# Crystals that contain phosphorus: net spin moments per atom

The rows hold 8 crystals that contain phosphorus. Their net spin moments per atom are calculated values, obtained with LDA in VASP 6.6.1. The geometries come from an earlier relaxation with rVV10. The mean atomic masses need no calculation. The formulas fix them.

| crystal | structure | net moment per atom (μB) | mean atomic mass (u) |
|---|---|---|---|
| CrPS4 | C2/m | 0.500 | 35.2 |
| NiPS4 | C2/m | 0.000 | 36.3 |
| VGe2PS5 | P3m1 | 0.201 | 43.1 |
| Mn2PCl | P3m1 | 0.084 | 44.1 |
| Mn2PBr | P3m1 | 0.064 | 55.2 |
| Mn2PI | P3m1 | 0.020 | 66.9 |
| Mn2SbPSe6 | R3 | 0.791 | 73.6 |
| TiVP2Te6 | C2 | 0.182 | 92.6 |

In this table the net spin moment per atom neither rises nor falls with the mean atomic mass in any clear way. The net spin moment per atom of Mn2SbPSe6 is the largest here, at 0.791 μB. That of NiPS4 is the smallest, at 0.000 μB. Going down a group gives Mn2PCl 0.084 μB, Mn2PBr 0.064 μB, Mn2PI 0.020 μB. The net spin moment per atom goes down every time.

These calculations do not show whether all of these crystals can be made. Some exist only on paper.